The following table gives bulk modulus and lattice parameter a for each of 18 crystals of space group I4_1/a, as calculated at the PET-OMAD-S level in UPET.

```
crystal,bulk modulus (GPa),a (Å)
WPbSe4,36.9,6.418
CaMoSe4,37.5,6.334
SrMoS4,36.9,6.192
RbTcO4,19.5,5.824
KTcO4,22.0,5.658
BaWO4,60.3,5.620
NiAu2O4,150.3,5.464
SrWO4,69.8,5.409
NaReO4,27.7,5.398
CaWO4,82.0,5.225
CaMoO4,81.2,5.202
BiAsO4,132.1,5.118
YAsO4,150.3,5.007
HfGeO4,228.4,4.845
GeSnO4,187.9,4.826
HfSiO4,246.5,4.712
SnSiO4,198.6,4.680
VPO4,201.1,4.541
```

There is a general tendency for the bulk modulus to be lower in crystals whose lattice parameter a is larger. Not every pair follows the rule. For NiAu2O4 the lattice parameter a is 5.464 Å and for CaMoO4 it is 5.202 Å, yet the bulk modulus of NiAu2O4 (150.3 GPa) is higher than that of CaMoO4 (81.2 GPa). A similar lattice parameter a does not imply a similar bulk modulus here. For NiAu2O4 the lattice parameter a is 5.464 Å and the bulk modulus 150.3 GPa, for NaReO4 the lattice parameter a is 5.398 Å and the bulk modulus 27.7 GPa. Averaged over the 15 crystals that contain oxygen, the bulk modulus is 123.8 GPa. For the remaining crystals the average is 37.1 GPa.